Density and mean nearest-neighbour distance for a set of crystals of two elements

Below you will find 20 crystals of two elements, together with their density and mean nearest-neighbour distance. These numbers were calculated using VASP and PBE. Unlike the other columns, the mean atomic mass is simply worked out from the formula of each crystal.

| crystal | structure | density (g/cm³) | mean nearest-neighbour distance (Å) | mean atomic mass (u) |
|---|---|---|---|---|
| TiW6 | Fmmm | 16.9 | 2.7483 | 164.4 |
| Nb3W4 | Cm | 14.3 | 2.7593 | 144.9 |
| Rb5Au3 | P3m1 | 3.7 | 3.4415 | 127.3 |
| SbAs | R3m | 6.1 | 2.7574 | 98.3 |
| TbN | rock salt | 9.7 | 2.4543 | 86.5 |
| Ni4Pt | R-3m | 11.7 | 2.4982 | 86.0 |
| Ga3In | P6_3/mmc | 6.3 | 3.0047 | 81.0 |
| NiRh | P4/mmm | 10.7 | 2.5878 | 80.8 |
| MgTe | wurtzite | 3.7 | 2.8169 | 76.0 |
| AlSn | CsCl type | 5.3 | 3.0911 | 72.8 |
| NbP | WC type | 6.4 | 2.5452 | 61.9 |
| Ni7Cu | Fm-3m | 9.0 | 2.4961 | 59.3 |
| Zr3S4 | Cmmm | 4.8 | 2.5746 | 57.4 |
| ScNi2 | cubic Laves | 6.5 | 2.5859 | 54.1 |
| GeS2 | Pa-3 | 4.1 | 2.4753 | 45.6 |
| Si11Pb | Cm | 3.3 | 2.3841 | 43.0 |
| ZrO2 | P2_1/c | 5.7 | 2.0952 | 41.1 |
| Al5Mo | R-3c | 4.1 | 2.7277 | 38.5 |
| TiO | Pm-3m | 4.7 | 2.0409 | 31.9 |
| V2O3 | Ia-3 | 4.8 | 1.9735 | 30.0 |

Of the crystals in the table, Rb5Au3 has the largest mean nearest-neighbour distance, at 3.4415 Å, and V2O3 has the smallest, at 1.9735 Å. Broadly speaking, where the mean nearest-neighbour distance is larger, the mean atomic mass is higher as well.

Not every pair follows this. The mean atomic mass of Al5Mo (38.5 u) is lower than that of TbN (86.5 u), even though Al5Mo has a larger mean nearest-neighbour distance, 2.7277 Å against 2.4543 Å. We see this again for AlSn and TiW6. Here AlSn has the larger mean nearest-neighbour distance, 3.0911 Å compared with 2.7483 Å for TiW6. Even so, its mean atomic mass is lower, at 72.8 u as opposed to 164.4 u. Two crystals can share nearly the same mean nearest-neighbour distance and still differ in mean atomic mass: SbAs has 2.7574 Å and 98.3 u, while Al5Mo has 2.7277 Å and 38.5 u.